Calculated density, mean nearest-neighbour distance and density of states near the Fermi level of crystals that contain tantalum

The table collects PBEsol results from GPAW for the density, mean nearest-neighbour distance and density of states near the Fermi level of 11 crystals that contain tantalum. The calculations do not produce the mean atomic mass, which follows from the chemical formula.

| crystal | density (g/cm³) | mean nearest-neighbour distance (Å) | DOS within 0.2 eV of the Fermi level (states/eV per atom) | mean atomic mass (u) |
|---|---|---|---|---|
| TaSiC2 (R3m) | 7.93 | 1.958 | 0.387 | 58.3 |
| TaCdO3 (cubic perovskite) | 8.94 | 2.159 | 0.373 | 68.3 |
| TaW4C5 (P-6m2) | 15.47 | 2.189 | 0.265 | 97.6 |
| Ta3NbC4 (Cmmm) | 12.94 | 2.216 | 0.324 | 85.5 |
| TaVSe5 (Pm) | 5.47 | 2.395 | 0.657 | 89.5 |
| TaNi3 (I4/mmm) | 12.42 | 2.539 | 0.376 | 89.3 |
| Ta2Nb2Si3Ge (Pm) | 9.20 | 2.649 | 0.396 | 88.1 |
| TaW3Mo2 (Amm2) | 16.14 | 2.719 | 0.440 | 154.1 |
| TaMo (R-3m) | 13.64 | 2.729 | 0.924 | 138.4 |
| TaAl (P-3m1) | 10.17 | 2.815 | 0.607 | 104.0 |
| Li3TaTe4 (Pm-3m) | 5.97 | 2.914 | 1.004 | 89.0 |

The mean nearest-neighbour distance ranges from 1.958 Å for TaSiC2 to 2.914 Å for Li3TaTe4. In most cases, the crystal with the higher density of states near the Fermi level also has the larger mean nearest-neighbour distance. The tendency does not hold for TaSiC2 and Ta3NbC4. With a density of states near the Fermi level of 0.387 states/eV per atom, TaSiC2 exceeds Ta3NbC4 (0.324 states/eV per atom) in this respect, but its mean nearest-neighbour distance of 1.958 Å is smaller than that of Ta3NbC4, which is 2.216 Å.